For 7 crystals of space group R-3, the formation energy and band gap on the k-point mesh have been calculated with PBE+U, using VASP 6.6.1. The results are collected in the table below. Gaps under 0.1 eV are given as zero.

\begin{tabular}{lrr}
\hline
crystal & formation energy (eV/atom) & gap on the k-point mesh (eV) \\
\hline
PrGd2Cu2 & -0.095 & 0.0 \\
GdGaRh5 & -0.384 & 0.0 \\
CrTl2I6O18 & -1.000 & 0.7 \\
Cr4Cu3PbO12 & -1.670 & 0.1 \\
NaCrPO4 & -2.384 & 0.2 \\
SrV2P2O8 & -2.818 & 3.3 \\
CaLa2VO6 & -3.387 & 1.8 \\
\hline
\end{tabular}

The table shows a tendency for the band gap on the k-point mesh to decrease as the formation energy increases, though not without exceptions. This does not hold for CrTl2I6O18 and Cr4Cu3PbO12. The formation energy is −1.000 eV/atom for CrTl2I6O18 and −1.670 eV/atom for Cr4Cu3PbO12, while the band gap on the k-point mesh is 0.7 eV and 0.1 eV, so the band gap on the k-point mesh of CrTl2I6O18 is larger.